# Point defects in crystals that contain gallium: outward shift of the neighbours and defect formation energy

We calculated the outward shift of the neighbours and defect formation energy of 10 point defects in crystals that contain gallium with PBEsol, using VASP. The results are shown in the table below.

<table>
<tr><th>crystal</th><th>crystal structure</th><th>defect</th><th>mean outward shift of neighbours (Å)</th><th>defect formation energy (eV)</th></tr>
<tr><td>YGaN2</td><td>P-4m2</td><td>Y vacancy, cell of 31 atoms</td><td>0.2</td><td>7.8</td></tr>
<tr><td>Zn2Al3GaO8</td><td>Cm</td><td>O vacancy (site 7 of 8), cell of 27 atoms</td><td>-0.1</td><td>4.1</td></tr>
<tr><td>Al2GaAs3</td><td>P3m1</td><td>As vacancy (next to 4 Al), cell of 23 atoms</td><td>-0.2</td><td>3.7</td></tr>
<tr><td>AlGa3P4</td><td>P-43m</td><td>P vacancy, cell of 31 atoms</td><td>-0.2</td><td>3.7</td></tr>
<tr><td>AlGaPN</td><td>Pmm2</td><td>Al vacancy, cell of 31 atoms</td><td>0.3</td><td>3.6</td></tr>
<tr><td>MgGa2O4</td><td>Imma</td><td>Ga-on-Mg antisite, cell of 28 atoms</td><td>-0.1</td><td>3.4</td></tr>
<tr><td>Ga4SeS3</td><td>Pm</td><td>Ga vacancy (site 4 of 4), cell of 31 atoms</td><td>0.0</td><td>2.8</td></tr>
<tr><td>AlGaInAs3</td><td>Pm</td><td>Al-on-Ga antisite (site 1 of 2), cell of 24 atoms</td><td>0.0</td><td>-0.3</td></tr>
<tr><td>Ga2PN</td><td>P3m1</td><td>N-on-P antisite (site 2 of 3), cell of 36 atoms</td><td>-0.3</td><td>-0.8</td></tr>
<tr><td>AlGaInN3</td><td>P3m1</td><td>Al-on-Ga antisite (site 1 of 2), cell of 36 atoms</td><td>0.0</td><td>-1.7</td></tr>
</table>

Of all the crystals in the table, the Al vacancy in AlGaPN has the largest outward shift of the neighbours, at 0.3 Å, and the N-on-P antisite in Ga2PN has the smallest outward shift of the neighbours, at -0.3 Å. Sorting the crystals by defect formation energy does not bring any order into the outward shift of the neighbours. In this table, the two properties are not clearly related. All defects in this section are neutral. Their energies refer to atoms being exchanged with the pure elements.